This table gives density and volume per atom for 15 crystals of space group P-3m1 that contain aluminium. The values are not measured. They were calculated with MACE-MPA-0, using MACE.

```
crystal     density (g/cm³)  volume per atom (Å³)
Li2AlRhO4              3.83                11.272
Al3RhRu2               7.88                13.553
ZrAl4C4                3.81                11.966
CaAl2Si2               2.38                20.966
La3Ti2AlO9             6.35                11.916
Al7InN8                4.74                 9.102
Y2AlN3                 5.40                12.638
TiAl2                  3.47                16.239
Al3Co2Ir               8.71                12.425
AlIn2Sb3               6.35                27.110
Y3Al2GaO9              5.57                10.613
AlMoN2                 6.69                 9.366
TiCrAlC                4.63                12.437
TaCrAlC                8.67                13.015
ScAlN2                 4.15                 9.992
```

Of all crystals in the table, AlIn2Sb3 has the largest volume per atom and Al7InN8 the smallest. Knowing the density of a crystal in this table does not tell us much about its volume per atom. Mean atomic mass in u, divided by volume per atom in Å³, and multiplied by 1.6605, gives the density in g/cm³. This is all that density depends on. The mean volume per atom is 10.274 Å³ for the 4 crystals that contain nitrogen and 14.683 Å³ for the crystals that do not.